Band gaps for crystals of space group I4mm that contain oxygen

The table lists the band gaps of 7 crystals of space group I4mm that contain oxygen, calculated with LDA in VASP. The crystal structures were relaxed beforehand with PBEsol. Unlike the other columns, the mean atomic mass is not a result of the calculations but of the formula.

<table>
<tr><th>crystal</th><th>band gap (eV)</th><th>mean atomic mass (u)</th></tr>
<tr><td>WSnO5</td><td>2.094</td><td>54.65</td></tr>
<tr><td>TaSbO5</td><td>1.939</td><td>54.67</td></tr>
<tr><td>WGeO5</td><td>1.832</td><td>48.07</td></tr>
<tr><td>WSiO5</td><td>1.621</td><td>41.70</td></tr>
<tr><td>HfWO5</td><td>1.387</td><td>63.19</td></tr>
<tr><td>SnPbSeO2</td><td>0.000</td><td>87.38</td></tr>
<tr><td>BaSrIrO4</td><td>0.000</td><td>68.74</td></tr>
</table>

Down the group, the band gap rises throughout: WSiO5 1.621 eV, WGeO5 1.832 eV, WSnO5 2.094 eV. Crystals with a larger band gap mostly have a lower mean atomic mass.

Counterexample: WSnO5 and WSiO5. Band gap: 2.094 eV and 1.621 eV. Mean atomic mass: 54.65 u and 41.70 u. So WSnO5 has the larger band gap and yet the higher mean atomic mass. For the 4 crystals that contain tungsten, the band gap averages 1.734 eV. For the remaining crystals it averages 0.646 eV.